Table contents: band gaps of 11 crystals that contain selenium, from rVV10 calculations performed with Quantum ESPRESSO. Input structures were relaxed with r2SCAN in a separate step. The mean atomic mass is not a calculated quantity. It follows directly from the chemical formula.

```
crystal,structure,mean atomic mass (u),band gap (eV)
Mg2SeS,Pmmn,39.91,1.883
SiGeSe2S2,P1,53.80,1.744
SiGeSe2S2,C2,53.80,1.740
CuBSe2,I-42d,58.07,1.453
Zn3Hg3Te5Se,P3m1,126.24,0.000
Pb8Te6SeS,P-1,158.39,0.600
Cd3HgTeSeS2,Amm2,101.06,0.000
Cd2Hg2TeSeS2,Amm2,112.09,0.000
Na3Y3Se5S,Cm,63.55,1.850
CaSe,rock salt,59.52,2.026
Cd4HgSe5,I-4m2,104.51,0.000
```

Crystals with a higher mean atomic mass tend to have a smaller band gap. For Pb8Te6SeS and Cd3HgTeSeS2 the trend does not hold: Pb8Te6SeS has the higher mean atomic mass (158.39 u, 101.06 u for Cd3HgTeSeS2), and its band gap of 0.600 eV is larger than the 0.000 eV of Cd3HgTeSeS2. Mean band gap: 0.000 eV for the 4 crystals that contain mercury, 1.614 eV for the rest.